Here we have 6 films with (11-20) faces that contain nitrogen, and for each one the table lists the ionisation energy, band gap and surface energy, which we calculated with LDA in the unnamed plane-wave code.

| crystal | crystal structure | film | ionisation energy (eV) | band gap (eV) | surface energy (J/m²) |
|---|---|---|---|---|---|
| In4As3N(11-20) | R3m | 4.1 Å | 5.484 | 1.480 | 0.41 |
| Zr2SN2(11-20) | P6_3/mmc | 5.4 Å | 6.417 | 1.344 | 1.78 |
| Ga5AsP2N2(11-20) | R3m | 7.2 Å | 5.435 | 0.991 | 0.54 |
| BN(11-20) | wurtzite | 7.7 Å | 6.858 | 3.844 | 2.83 |
| Y2ScInN4(11-20) | R-3m | 8.3 Å | 3.651 | 0.610 | 2.43 |
| MgSnN2(11-20) | R3m | 8.4 Å | 5.235 | 0.175 | 1.60 |

For ionisation energy, the two ends are BN(11-20) at 6.858 eV and Y2ScInN4(11-20) at 3.651 eV. A crystal with a larger band gap here usually also has a higher ionisation energy, though it isn't a strict rule. Against the trend, In4As3N(11-20) has a larger band gap than Zr2SN2(11-20), 1.480 eV against 1.344 eV, and an ionisation energy that is lower, 5.484 eV against 6.417 eV.